Table: densities of states near the Fermi level of crystals that contain copper

This table holds the calculated densities of states near the Fermi level of 7 crystals that contain copper. The calculations were done in PySCF at the revPBE level. For the geometry, we used structures that had already been relaxed with PBEsol. Keep in mind that the mean atomic mass comes from the chemical formula, not from the calculations.

<table>
<tr><th>crystal</th><th>structure</th><th>DOS within 0.2 eV of the Fermi level (states/eV per atom)</th><th>mean atomic mass (u)</th></tr>
<tr><td>Cu3Au</td><td>Cu3Au type</td><td>0.28</td><td>97</td></tr>
<tr><td>Cu5Sn</td><td>P-6m2</td><td>0.32</td><td>73</td></tr>
<tr><td>ZnCuO2</td><td>P3m1</td><td>0.63</td><td>40</td></tr>
<tr><td>InCu5</td><td>P-6m2</td><td>0.27</td><td>72</td></tr>
<tr><td>ZrCu2P2</td><td>P-3m1</td><td>0.14</td><td>56</td></tr>
<tr><td>InCuAgSn</td><td>P3m1</td><td>0.38</td><td>101</td></tr>
<tr><td>InCu2</td><td>P6_3/mmc</td><td>0.18</td><td>81</td></tr>
</table>

If you sort the crystals by density of states near the Fermi level, the mean atomic mass does not rise or fall in any clear pattern. ZnCuO2 has the highest density of states near the Fermi level of all entries (0.63 states/eV per atom), while ZrCu2P2 has the lowest (0.14 states/eV per atom).